For 16 sheets that contain sulfur, the minimum direct gap and interlayer binding energy were calculated with PBE+D3(BJ) using GPAW, and the results are given in the table.

```
crystal	form	minimum direct gap (eV)	binding energy of the two layers (J/m²)
WSeS	parallel, Se over W	1.099	0.54
PtSeS	turned 180°, Se over Se	1.141	0.51
MoS2	parallel, S over Mo	1.683	0.50
Bi2Te2S	turned 180°, Te over S	0.700	0.40
ZrSeS	parallel, S over Zr	1.151	0.36
WS2	parallel, S over S	1.913	0.36
MoSeS	parallel, S over Se	0.989	0.35
HfS2	parallel, S over Hf	2.025	0.33
SnSeS	turned 180°, Se over Se	1.196	0.33
GaInSeS	parallel, Se over In	1.312	0.29
GaInS2	turned 180°, S over Ga	1.544	0.28
AlInCdS4	parallel, S over a deeper S	0.862	0.28
HfSeS	parallel, S over Se	1.558	0.27
SiSeS	parallel, Se over S	1.068	0.24
SnS2	parallel, S over S	1.766	0.19
In2SeS	parallel, S over Se	1.383	0.18
```

For the crystals considered here, interlayer binding energy and minimum direct gap vary largely independently of each other. Values of the minimum direct gap range from 0.700 eV for Bi2Te2S to 2.025 eV for HfS2.